The table lists the change in volume per atom and distance to the site's neighbours of 8 point defects in crystals that contain tellurium, which we calculate with MACE-MPA-0+D3(BJ) in MACE 0.3.16.

| crystal | crystal structure | defect | change in volume (%) | mean distance to neighbours (Å) |
|---|---|---|---|---|
| Zn3Cd3TeSe5 | P3m1 | I-doped, cell of 36 atoms | 1.8 | 2.9042 |
| ZnCdTe2 | R3m | 25% Al | −3.2 | 2.6688 |
| Ga2In2TeSe3 | P3m1 | 12.5% Ge | 0.0 | 2.5773 |
| Ga8Te2Se3S3 | P3m1 | Fe-doped, cell of 48 atoms | −0.7 | 2.4964 |
| Ga3InTe4 | P3m1 | 25% Cl, +2% biaxial strain in the (0001) plane | −2.8 | 2.5603 |
| Ga2Tl2TeSe3 | P3m1 | 25% Mg | −1.3 | 2.7375 |
| BiSb3Te4Se2 | R3m | 16.7% Mg | −1.8 | 2.9189 |
| Ga3InTe2Se2 | P3m1 | Si-doped, cell of 32 atoms | −1.6 | 2.3929 |

Among the crystals, BiSb3Te4Se2 with 16.7% Mg reaches the largest distance to the site's neighbours with 2.9189 Å, while Si-doped Ga3InTe2Se2 shows the smallest distance to the site's neighbours with 2.3929 Å. We find no clear connection between the change in volume per atom and the distance to the site's neighbours here. Grouping the 5 crystals that contain gallium gives a mean distance to the site's neighbours of 2.5529 Å. Outside this group the mean is 2.8306 Å.